Maximum gap near the Fermi level and change in volume per atom across point defects in crystals that contain boron

The table lists the maximum gap near the Fermi level and change in volume per atom of 14 point defects in crystals that contain boron, calculated with PBE in VASP.

| crystal | crystal structure | defect | max. gap near the Fermi level (eV) | change in volume (%) |
|---|---|---|---|---|
| AlGa3B2P6 | Pm | 8.33% C | 0.593 | -4.33 |
| Ga2BP3 | Pm | Zn-doped, cell of 24 atoms | 0.492 | -0.75 |
| Ga3BP4 | R3m | 6.25% Si | 0.801 | 0.01 |
| B3AsN2 | Cm | Be-doped, cell of 36 atoms | 0.563 | 0.14 |
| AlGa2B2P5 | R3m | Si-doped, cell of 30 atoms | 0.211 | 0.14 |
| BP | wurtzite | Si-doped, cell of 36 atoms | 0.879 | 0.32 |
| B2TeS2 | I4_1md | As-doped, cell of 30 atoms | 1.078 | 1.33 |
| ZrCdB2O6 | R-3 | Si-doped, cell of 40 atoms | 2.445 | 1.76 |
| ScBO3 | R-3c | 16.7% N | 2.232 | 2.36 |
| Al2B3PN4 | Imm2 | 16.7% Si | 0.610 | 4.19 |
| BC2N | P222_1 | 12.5% S | 1.548 | 5.17 |
| B6P | R-3m | Pb-doped, cell of 28 atoms | 1.528 | 5.90 |
| Na3BN2 | P2_1/c | Hg-doped, cell of 24 atoms | 0.959 | 9.57 |
| AlBO3 | R-3c | 16.7% P | 1.454 | 18.41 |

A larger change in volume per atom usually goes with a larger maximum gap near the Fermi level in this set. Compare Hg-doped Na3BN2 and Si-doped ZrCdB2O6. The change in volume per atom of Hg-doped Na3BN2 is larger, 9.57 % against 1.76 %, yet its maximum gap near the Fermi level of 0.959 eV is smaller than the 2.445 eV of Si-doped ZrCdB2O6.